This table gives mean nearest-neighbour distance and density of states near the Fermi level for 10 crystals that contain copper, all values calculated with LDA in VASP.

```
crystal,mean nearest-neighbour distance (Å),DOS within 0.2 eV of the Fermi level (states/eV per atom)
AlNiCu6 (R-3m),2.414,0.4
CaCu2Si2 (I4/mmm),2.488,0.3
Al4CuAg (I422),2.583,0.3
Cu3PdAs2 (P-4m2),2.436,0.3
Ti2NiCu (P2_1/m),2.475,0.7
AlCu (Pmma),2.536,0.2
InCu4Au (F-43m),2.561,0.4
TaCuRh3W (R3m),2.530,1.1
Al4CuRu (R-3m),2.480,0.4
Ti2CuAu (P4mm),2.637,0.5
```

The highest density of states near the Fermi level, 1.1 states/eV per atom, belongs to TaCuRh3W, the lowest, 0.2 states/eV per atom, to AlCu. Mean nearest-neighbour distance and density of states near the Fermi level are not clearly related in these crystals. The 4 crystals that contain aluminium have a mean density of states near the Fermi level of 0.3 states/eV per atom, the others one of 0.6 states/eV per atom.